Calculations with PET-OMat-S in UPET supply the lattice parameter a and Debye temperature of the 9 crystals of space group P4/mbm that contain silicon gathered in the following table.

```
crystal   a (Å)  elastic Debye temperature (K)
Lu2Pd2Si  7.212                         221.30
Hf2TaSi2  6.822                         388.08
Zr2TaSi2  6.867                         441.68
TiTa2Si2  6.680                         453.36
Ti2PtSi2  6.207                         459.04
Zr2WSi2   6.732                         478.30
Ti2IrSi2  6.140                         499.40
Ti2PdSi2  6.275                         542.06
Ti2RuSi2  6.172                         548.01
```

Of the crystals listed, Lu2Pd2Si has the largest lattice parameter a, 7.212 Å, and Ti2IrSi2 the smallest, 6.140 Å. In general, a higher Debye temperature goes with a smaller lattice parameter a, though not in every case. Against this tendency, Zr2TaSi2 has a higher Debye temperature than Hf2TaSi2 (441.68 K against 388.08 K) but a larger lattice parameter a (6.867 Å against 6.822 Å).